## Table of crystals of three elements: mean nearest-neighbour distance, density and maximum atomic spin moment

Calculated mean nearest-neighbour distance, density and maximum atomic spin moment are given for 12 crystals of three elements. The calculations were done with PBE in the unnamed plane-wave code. The mean atomic mass is not a result of the calculations. It follows from the formula.

| crystal | structure | mean nearest-neighbour distance (Å) | density (g/cm³) | max. spin moment of an atom (μB) | mean atomic mass (u) |
|---|---|---|---|---|---|
| HfV3O8 | Immm | 1.95 | 6.0 | 0.854 | 38.28 |
| ZrCoF6 | Fm-3m | 2.03 | 3.3 | 2.588 | 33.02 |
| VTeO | Cmmm | 2.21 | 6.4 | 1.481 | 64.85 |
| Hf3VO8 | P-4m2 | 2.03 | 9.0 | 0.878 | 59.53 |
| MnGaNi2 | Heusler | 2.51 | 8.2 | 3.314 | 60.51 |
| LiCoF4 | P2_1/c | 1.93 | 3.5 | 2.941 | 23.64 |
| MnIn2O4 | spinel | 2.13 | 6.1 | 3.991 | 49.80 |
| Fe2PtB3 | Cmcm | 2.00 | 10.5 | 0.708 | 56.53 |
| Co4NiRh2 | Imm2 | 2.47 | 9.9 | 1.832 | 71.46 |
| Mn2AlO4 | I4_1/amd | 1.87 | 4.5 | 3.571 | 28.69 |
| FeCo4Pt3 | I4/mmm | 2.63 | 13.9 | 2.988 | 109.60 |
| TiRuO4 | Cmmm | 1.97 | 5.5 | 0.769 | 35.49 |

The mean nearest-neighbour distance and the mean atomic mass tend to rise together. A larger mean nearest-neighbour distance is mostly found with a higher mean atomic mass. ZrCoF6 is an exception. Its mean nearest-neighbour distance is larger than that of HfV3O8 (2.03 Å against 1.95 Å). Yet its mean atomic mass, 33.02 u, is lower than that of HfV3O8, 38.28 u. At the top of the range in mean nearest-neighbour distance stands FeCo4Pt3, with 2.63 Å. At the bottom stands Mn2AlO4, with 1.87 Å.

The volumes from PBE are usually slightly too large compared with measured values. This makes the densities slightly too low.